### Results for crystals of space group P4/mmm: band gap and effective electron mass

Using GPAW 26.7.0 at the LDA level, we calculated the band gap and effective electron mass of 7 crystals of space group P4/mmm. The results are tabulated below. All structures were first relaxed with PBEsol and then used unchanged in the calculations. The mean atomic mass in the table is not a calculated result but follows directly from the chemical formula.

```
crystal    band gap (eV)  mean atomic mass (u)  electron mass (mₑ)
KLaSn2O6             1.4                  51.1               0.211
KYSn2O6              1.5                  46.1               0.223
BaSrTi2O6            1.8                  41.7               0.549
BaCaTi2O6            1.8                  36.9               0.545
BaHfAl2O6            2.0                  46.6               0.515
KLaZr2O6             3.0                  45.6               0.566
Ba2ZrHfO6            3.2                  64.0               0.469
```

There is a broad tendency for a higher mean atomic mass to go with a smaller effective electron mass. KLaZr2O6 and BaCaTi2O6 go against this tendency. KLaZr2O6 has the higher mean atomic mass (45.6 u against 36.9 u), yet its effective electron mass is larger (0.566 mₑ against 0.545 mₑ). The effective electron mass ranges from 0.211 mₑ for KLaSn2O6 to 0.566 mₑ for KLaZr2O6.